# Table of lattice parameter a and density for crystals of space group Pmm2 that contain ruthenium

Below are the calculated lattice parameter a and density of 15 crystals of space group Pmm2 that contain ruthenium. All values come from r2SCAN calculations in the unnamed plane-wave code.

```
crystal       a (Å)  density (g/cm³)
Pd2PtRuSi8   4.0323              6.5
RuPbBi2O6    3.9797              8.3
PtIr2RuSi8   3.9492              8.2
CoPtIrRuSi8  3.8449              7.4
Co2PtRuSi8   3.8050              6.4
Co2PdRuSi8   3.8035              5.5
Co2NiRuSi8   3.7719              5.3
TiTaNbRu3    3.0681             11.3
Ru2AsSe      3.0124              8.9
Ru2AsS       2.8950              8.4
PtRuW2       2.7690             18.4
IrRu11       2.7044             13.3
RhRu5        2.7043             12.5
RhRu11       2.7018             12.4
NiRu11       2.6993             12.2
```

The lattice parameter a ranges from 2.6993 Å for NiRu11 to 4.0323 Å for Pd2PtRuSi8. Crystals with a higher density mostly have a smaller lattice parameter a. RuPbBi2O6 does not follow this tendency: its density is higher than that of Co2NiRuSi8 (8.3 g/cm³ compared with 5.3 g/cm³), yet its lattice parameter a is larger (3.9797 Å compared with 3.7719 Å). NiRu11 and PtRuW2 form another exception. Although PtRuW2 has the higher density of the two, at 18.4 g/cm³ compared with 12.2 g/cm³, its lattice parameter a of 2.7690 Å is larger than the 2.6993 Å of NiRu11. Along Co2NiRuSi8 3.7719 Å, Co2PdRuSi8 3.8035 Å, Co2PtRuSi8 3.8050 Å, where a single element moves down its group, the lattice parameter a grows at each step.

Calculations of this kind cannot tell whether each of these crystals can be prepared, and some of them exist only on paper.